Computed values of formation energy and density of states near the Fermi level, crystals that contain platinum

Here you find 15 crystals that contain platinum, each with its formation energy and density of states near the Fermi level. These numbers come from PBEsol calculations run in VASP.

```
crystal                formation energy (eV/atom)  DOS within 0.2 eV of the Fermi level (states/eV per atom)
Pt2IN (P-4m2)                                0.58                                                        0.4
Pt5Ir4 (I4/mmm)                              0.08                                                        1.4
PtRu3 (Imm2)                                 0.05                                                        1.1
MnFe2Ni4Pt (Pmm2)                           −0.06                                                        1.0
PtGe2Se3 (Immm)                             −0.16                                                        0.4
In2Cd3Pt3 (Pmm2)                            −0.19                                                        0.3
MnGaAgPt (F-43m)                            −0.20                                                        0.5
InTlPt (half-Heusler)                       −0.24                                                        0.5
Pt2Ge (P6_3/mmc)                            −0.24                                                        0.5
Al4CdPt (R-3m)                              −0.35                                                        0.3
MnGaPt2 (Heusler)                           −0.44                                                        0.5
NiPd2PtGe4 (Pm)                             −0.47                                                        0.3
PtSi (P2_13)                                −0.54                                                        0.2
CoPtSiGe (P2_1/m)                           −0.59                                                        0.2
Al6NiPt3 (P3m1)                             −0.90                                                        0.2
```

The formation energy is highest for Pt2IN (0.58 eV/atom) and lowest for Al6NiPt3 (−0.90 eV/atom). Crystals with a higher formation energy mostly have a higher density of states near the Fermi level as well. This does not hold for In2Cd3Pt3 and MnGaPt2. The formation energy of In2Cd3Pt3 is higher (−0.19 eV/atom against −0.44 eV/atom), but its density of states near the Fermi level of 0.3 states/eV per atom is lower than the 0.5 states/eV per atom of MnGaPt2.